The table lists lattice parameter c and elastic constant C33 for 9 crystals of space group I422 that contain copper, calculated with PET-OMat-S in UPET.

```
crystal  c (Å)  C33 (GPa)
Ga4CuIr   5.15      182.1
Al4CuIr   5.11      170.4
Al4CuRu   5.23      149.3
Al4CuRh   5.16      145.6
Al4CuAu   5.15      138.6
In4CuPd   5.50       85.1
In4NiCu   5.39       81.0
In4CuAu   5.51       79.5
In4CuAg   5.52       68.7
```

Crystals whose lattice parameter c is larger tend to have a lower elastic constant C33. An exception: Al4CuRu has the larger lattice parameter c (5.23 Å against 5.15 Å for Al4CuAu) but a higher elastic constant C33 (149.3 GPa against 138.6 GPa). Values of lattice parameter c run from 5.11 Å (Al4CuIr) up to 5.52 Å (In4CuAg).